Calculations with CP2K at the LDA level yielded the lattice parameter a and formation energy reported below for 10 crystals of space group P3m1 that contain selenium.

```
crystal	a (Å)	formation energy (eV/atom)
NiTeSe	3.68	-0.2194
ZrTeSe	3.78	-1.1692
GaInGe2Se5	3.85	-0.3521
Zn3CdSeS3	3.87	-0.7842
Zn3Se2S	3.89	-0.7607
CuSbSe2	3.95	0.0218
Sb5AsTe3Se3	4.13	-0.1123
Ge2SnTe2Se	4.14	-0.1515
Cd6TeSeS4	4.20	-0.5695
Cd5HgTeSe5	4.32	-0.4336
```

The largest lattice parameter a in the table is found for Cd5HgTeSe5, at 4.32 Å, and the smallest for NiTeSe, at 3.68 Å. Within this table, the formation energy and the lattice parameter a show no clear relation to each other.

It should be kept in mind that calculations of this kind leave open whether every one of these crystals can be made, as some exist only on paper.